This table gives the formation energy, density and mean nearest-neighbour distance of 10 crystals of space group R-3m. Every value was computed with PBE using Quantum ESPRESSO. With PBE, volumes tend to come out slightly too large and densities slightly too low.

| crystal | formation energy (eV/atom) | density (g/cm³) | mean nearest-neighbour distance (Å) |
|---|---|---|---|
| HfTiO4 | -3.08 | 7.86 | 2.1125 |
| Y3Sc2N5 | -1.76 | 5.28 | 2.3599 |
| Zr5C2N3 | -1.47 | 6.93 | 2.3080 |
| Zr4C3N | -1.16 | 6.71 | 2.3171 |
| Mg6ZnSe7 | -1.11 | 4.38 | 2.7390 |
| CaCN2 | -0.93 | 2.25 | 1.5459 |
| Zr2Rh3Mo | -0.54 | 9.54 | 2.7125 |
| ZnSn3S4 | -0.40 | 5.01 | 2.8064 |
| NbW4 | -0.06 | 16.76 | 2.7621 |
| ZnPb | 0.18 | 9.06 | 3.0287 |

In general, a larger mean nearest-neighbour distance goes with a higher formation energy in this table. For Y3Sc2N5 (mean nearest-neighbour distance 2.3599 Å, formation energy -1.76 eV/atom) and CaCN2 (mean nearest-neighbour distance 1.5459 Å, formation energy -0.93 eV/atom), the tendency fails: the larger mean nearest-neighbour distance belongs to Y3Sc2N5, yet its formation energy is lower. Values of mean nearest-neighbour distance range from 1.5459 Å for CaCN2 up to 3.0287 Å for ZnPb.